### Calculated density of states near the Fermi level, maximum shift of a host atom and defect formation energy, point defects in crystals that contain tantalum

The following table holds density of states near the Fermi level, maximum shift of a host atom and defect formation energy of 9 point defects in crystals that contain tantalum, as computed with r2SCAN in the unnamed code.

```
crystal	crystal structure	defect	DOS within 0.4 eV of the Fermi level (states/eV per atom)	max. shift of a host atom (Å)	defect formation energy (eV)
Ta8W	I4/mmm	N interstitial, cell of 28 atoms	0.98	0.37	-2.9
Ti3TaSi8	Cm	C interstitial, cell of 25 atoms	0.34	0.27	2.5
Ta2SiGe	Pmm2	Ta-on-Ge antisite, cell of 32 atoms	0.40	0.25	0.4
Ba3Ti2TaO9	P4/mmm	Ti vacancy, cell of 29 atoms	0.33	0.20	10.3
TaMoN2	P-6	Ta vacancy (6-fold site), cell of 35 atoms	0.36	0.11	1.0
Hf2Ta3NbC6	Pm	Hf vacancy (site 2 of 2), cell of 23 atoms	0.24	0.10	6.2
ZrTaC2	R-3m	Zr vacancy, cell of 27 atoms	0.20	0.09	6.1
TiTaCN	R3m	N vacancy, cell of 27 atoms	0.35	0.09	2.4
ZrTa4C5	R-3m	Zr-on-Ta antisite (site 2 of 2), cell of 40 atoms	0.28	0.05	-0.6
```

We see a general tendency for a higher density of states near the Fermi level to go with a larger maximum shift of a host atom. Not every pair follows the pattern. For the Ta vacancy in TaMoN2 and the C interstitial in Ti3TaSi8, the densities of states near the Fermi level are 0.36 states/eV per atom and 0.34 states/eV per atom, so the Ta vacancy in TaMoN2 has the higher density of states near the Fermi level, yet the maximum shifts of a host atom are 0.11 Å and 0.27 Å, and the maximum shift of a host atom of the Ta vacancy in TaMoN2 is the smaller one.

One more counterexample comes from the N vacancy in TiTaCN and the Ti vacancy in Ba3Ti2TaO9. For density of states near the Fermi level, we get 0.35 states/eV per atom for the N vacancy in TiTaCN and 0.33 states/eV per atom for the Ti vacancy in Ba3Ti2TaO9. For maximum shift of a host atom, we get 0.09 Å for the N vacancy in TiTaCN and 0.20 Å for the Ti vacancy in Ba3Ti2TaO9. So the N vacancy in TiTaCN has the higher density of states near the Fermi level but the smaller maximum shift of a host atom. For the maximum shift of a host atom, the N interstitial in Ta8W leads the table with 0.37 Å, and the Zr-on-Ta antisite in ZrTa4C5 comes last with 0.05 Å. Among these crystals, 4 contain carbon. Their maximum shift of a host atom averages 0.08 Å, while the rest average 0.24 Å. Each defect is neutral, and its energy counts atoms exchanged with the pure elements.